Below: lattice parameter a and lattice parameter b for 9 crystals of space group Pmm2 that contain carbon, as calculated with rev-vdW-DF2 in CP2K 2026.2. Mean atomic mass was not a result of the runs. It was worked out from each formula.

```
crystal  a (Å)  mean atomic mass (u)  b (Å)
TaSiC2   2.598                    58   2.91
TaWCN    2.855                    98   2.94
NbWCN    2.860                    76   2.94
TiSiC2   2.577                    25   2.98
HfSiC2   2.654                    58   3.08
ZrSiC2   2.641                    36   3.09
SiSnC2   2.643                    43   3.11
SiPbC2   2.676                    65   3.18
SnGeSiC  3.282                    58   4.01
```

The lattice parameter a ranged from 2.577 Å for TiSiC2 up to 3.282 Å for SnGeSiC. In most cases, a crystal with a larger lattice parameter a also showed a higher mean atomic mass. SiSnC2 and TaSiC2 were one exception. Although SiSnC2 had the larger lattice parameter a (2.643 Å, against 2.598 Å for TaSiC2), its mean atomic mass of 43 u was lower than the 58 u of TaSiC2. The mean atomic mass of TaSiC2 (58 u) differed clearly from that of TiSiC2 (25 u), even though their lattice parameter a was nearly equal (2.598 Å and 2.577 Å).